Calculated density of states near the Fermi level and net spin moment per atom of crystals that contain barium

Each row gives the calculated density of states near the Fermi level and net spin moment per atom for one of 6 crystals that contain barium. The calculations used WC, run in FLEUR. Relaxation of the structures was done separately, with PBEsol, before the present calculations.

\begin{tabular}{lrrr}
\hline
crystal & structure & DOS within 0.2 eV of the Fermi level (states/eV per atom) & net moment per atom (μB) \\
\hline
Ba2TaRuO6 & Fm-3m & 0.365 & 0.09 \\
BaHfFe2O6 & R32 & 0.427 & 0.61 \\
Ba2CoWO6 & Fm-3m & 0.468 & 0.30 \\
Ba2TiRuO6 & P4/mmm & 0.400 & 0.00 \\
BaMn2P2 & P-3m1 & 0.722 & 0.72 \\
Ba2ZrRuO6 & Fm-3m & 0.253 & 0.20 \\
\hline
\end{tabular}

A larger net spin moment per atom generally goes with a higher density of states near the Fermi level. An exception is Ba2ZrRuO6. With a larger net spin moment per atom than Ba2TiRuO6 (0.20 μB and 0.00 μB), it has the lower density of states near the Fermi level (0.253 states/eV per atom and 0.400 states/eV per atom). The density of states near the Fermi level ranges from 0.253 states/eV per atom for Ba2ZrRuO6 to 0.722 states/eV per atom for BaMn2P2.